Maximum zone-centre phonon frequency without LO shift, minimum optical phonon frequency, bulk modulus and transverse speed of sound across crystals of space group P1

This table holds maximum zone-centre phonon frequency without LO shift, minimum optical phonon frequency, bulk modulus and transverse speed of sound for 8 crystals of space group P1. The values come from MACE-MPA-0 calculations in MACE.

| crystal | max. phonon at Γ, no LO shift (cm⁻¹) | min. optical phonon at Γ (cm⁻¹) | bulk modulus (GPa) | transverse speed of sound (km/s) |
|---|---|---|---|---|
| KNa7B4O10 | 1300.59 | 71.9 | 45.88 | 2.95 |
| ScTiInSiO7 | 918.96 | 105.8 | 130.72 | 3.59 |
| ScInSiSnO7 | 910.35 | 81.3 | 105.35 | 2.98 |
| Mg4SiGe3N8 | 780.33 | 116.6 | 132.94 | 4.03 |
| ZrHf2Ge3N8 | 705.76 | 70.6 | 112.67 | 2.61 |
| ZrHf2Sn3N8 | 696.68 | 59.8 | 75.18 | 1.76 |
| La3Y3TaNbS14 | 421.71 | 36.4 | 54.50 | 2.26 |
| MgTiS3 | 418.61 | 52.9 | 36.83 | 3.15 |

The minimum optical phonon frequency tends to be higher where the bulk modulus is higher. Compare ZrHf2Sn3N8 and KNa7B4O10: the bulk modulus is 75.18 GPa against 45.88 GPa, the minimum optical phonon frequency 59.8 cm⁻¹ against 71.9 cm⁻¹, so ZrHf2Sn3N8 combines a higher bulk modulus with a minimum optical phonon frequency that is lower. The bulk modulus is highest for Mg4SiGe3N8 (132.94 GPa) and lowest for MgTiS3 (36.83 GPa). Averaged over the 3 crystals that contain silicon, the bulk modulus is 123.00 GPa. The remaining crystals average 65.01 GPa.